Using SevenNet at the SevenNet-0 level, we have calculated the mean nearest-neighbour distance and surface energy of 11 films with (100) faces that contain silicon. The results are collected in the table below.

```
crystal	crystal structure	film	mean nearest-neighbour distance (Å)	surface energy (J/m²)
TiSiGe(100)	Fdd2	6.2 Å	2.5409	1.33
SiO2(100)	rutile	10.6 Å	1.7514	1.06
NiPtSiGe(100)	Pmn2_1	5.4 Å	2.3462	1.02
BaSi(100)	Cmcm	5.0 Å	2.8188	0.36
NiPdSi2(100)	Pmn2_1	5.1 Å	2.3214	0.98
HfSi(100)	Pnma	6.8 Å	2.5636	2.33
YFe2Si2(100)	I4/mmm	5.9 Å	2.3723	1.90
SrAg2Si2(100)	I4/mmm	6.6 Å	2.6314	0.73
PdSi(100)	P4/nmm	13.6 Å	2.4580	0.78
Ti2Si3Ge(100)	C2	6.3 Å	2.5813	1.30
Ni2SiGe(100)	Pmn2_1	10.2 Å	2.3059	1.26
```

Within this set, the surface energy shows no evident dependence on the mean nearest-neighbour distance. Across the table, the mean nearest-neighbour distance spans from 1.7514 Å in SiO2(100) up to 2.8188 Å in BaSi(100).